# On the Grüneisen parameter, heat capacity at 300 K, linear thermal expansion coefficient at 300 K and lattice parameter a of crystals with the Heusler structure

Calculations with LDA in VASP yield the Grüneisen parameter, heat capacity at 300 K, linear thermal expansion coefficient at 300 K and lattice parameter a for 11 crystals with the Heusler structure. These values make up the table.

```
crystal,Grüneisen parameter at 300 K,isobaric heat capacity at 300 K (J/(K·mol of atoms)),linear thermal expansion at 300 K (×10⁻⁶/K),a (Å)
LiAlCu2,1.8,22.5,16.9,5.7546
LiGa2Rh,1.9,23.4,13.8,5.9341
LiGa2Ir,1.9,23.4,12.2,5.9688
LiAlAg2,2.0,23.5,17.9,6.1677
LiPd2Ge,2.3,23.6,14.4,5.9456
LiAlAu2,2.4,23.6,16.9,6.1563
Li2MgPb,1.6,23.7,30.9,6.6731
Li2MgTl,1.7,23.7,33.8,6.5605
LiPd2Sn,2.1,23.8,12.9,6.1994
Mg2AgRh,1.9,23.9,14.5,6.2623
TiNbRu2,2.1,24.4,7.4,6.1498
```

The lattice parameter a ranges from 5.7546 Å for LiAlCu2 to 6.6731 Å for Li2MgPb. Where the lattice parameter a is larger, the heat capacity at 300 K is usually higher too.

Li2MgPb and TiNbRu2 form an exception. The lattice parameter a of Li2MgPb (6.6731 Å) is larger than that of TiNbRu2 (6.1498 Å). Even so, the heat capacity at 300 K of Li2MgPb (23.7 J/(K·mol of atoms)) is lower than that of TiNbRu2 (24.4 J/(K·mol of atoms)). Down the group, the lattice parameter a follows no single direction: LiAlCu2 5.7546 Å, LiAlAg2 6.1677 Å, LiAlAu2 6.1563 Å.